Crystals that contain gallium: band gap, formation energy, volume per atom and density

Here we list 7 crystals that contain gallium together with their band gap, formation energy, volume per atom and density. The values are results of PBE+D3(BJ) calculations that we run in VASP 6.6.1.

| crystal | structure | band gap (eV) | formation energy (eV/atom) | volume per atom (Å³) | density (g/cm³) |
|---|---|---|---|---|---|
| AlGa2As3 | P3m1 | 0.8 | -0.343 | 22.86 | 4.7 |
| GaIn2AsP2 | P3m1 | 0.4 | -0.229 | 24.69 | 4.9 |
| AlGaIn2Se6 | Cm | 0.9 | -0.555 | 26.67 | 5.0 |
| GaCuSb2S5 | P3m1 | 0.0 | -0.359 | 19.77 | 5.0 |
| GaTlS2 | P-6m2 | 0.3 | -0.400 | 24.42 | 5.8 |
| SrGaCu2 | R-3m | 0.0 | -0.192 | 20.34 | 5.8 |
| GaInBAs3 | P6_3mc | 0.0 | 0.245 | 18.58 | 6.3 |

As a rule, where the volume per atom is larger, the band gap is larger too. Compare GaIn2AsP2 with AlGa2As3: GaIn2AsP2 has the larger volume per atom, 24.69 Å³ against 22.86 Å³, while its band gap of 0.4 eV is smaller than the 0.8 eV of AlGa2As3.

PBE+D3(BJ) usually gives band gaps that are smaller than the measured values.